**Computed formation energy and density for a set of crystals of space group Pm**

Calculated values (r2SCAN, the unnamed code) of the formation energy and density for 11 crystals of space group Pm follow. Unlike the other columns, the mean atomic mass needs no calculation beyond the formula.

| crystal | formation energy (eV/atom) | density (g/cm³) | mean atomic mass (u) |
|---|---|---|---|
| NiPt5Si5Ge | -0.5153 | 12.1 | 104 |
| Al10Ni3PtRh | -0.5389 | 5.2 | 50 |
| Co3Mo3Si2Ge2 | -0.0919 | 8.0 | 67 |
| Ba7CaPb16 | -0.6038 | 7.9 | 180 |
| NiPdSiGe | -0.4018 | 7.9 | 66 |
| HfW2MoN4 | -0.7074 | 13.8 | 87 |
| Zr4W3MoSi8 | -0.4212 | 8.1 | 77 |
| Co2Ni2SiGe3 | -0.2430 | 7.8 | 60 |
| CaCdBi4O12 | -1.1323 | 7.6 | 66 |
| Ni4Pd4Si5Ge3 | -0.4132 | 7.6 | 64 |
| MgMnCu4Si2S8 | -0.8027 | 3.6 | 40 |

In this table, density and formation energy show no clear relation. Co3Mo3Si2Ge2 (density 8.0 g/cm³) and Ba7CaPb16 (density 7.9 g/cm³) are close in density but differ clearly in formation energy, -0.0919 eV/atom against -0.6038 eV/atom.